Calculated net spin moments per atom of crystals of space group P-1

The net spin moments per atom given here for 8 crystals of space group P-1 were calculated, with r2SCAN as the method and VASP 6.6.1 as the code. All structures were first relaxed with PBE+U and then used as they were. The mean atomic mass is listed for reference and follows from the formula, not from any calculation.

```
crystal,mean atomic mass (u),net moment per atom (μB)
Ta2Mn2CuO8,51.0,0.0
V2CoO6,28.5,0.1
MnCuMo2O8,36.5,0.3
KGa3NiO6,36.6,0.2
VCdB2O6,28.1,0.0
Cs4MnSn2O7,66.9,0.4
CaCoP2O7,24.8,0.0
Cs2RbCoF6,52.4,0.4
```

The mean atomic mass and the net spin moment per atom broadly follow each other in this table: where one is higher, the other is mostly larger. Against the tendency, the net spin moment per atom of Ta2Mn2CuO8 is smaller than that of V2CoO6 (0.0 μB against 0.1 μB), even though Ta2Mn2CuO8 has the higher mean atomic mass (51.0 u against 28.5 u).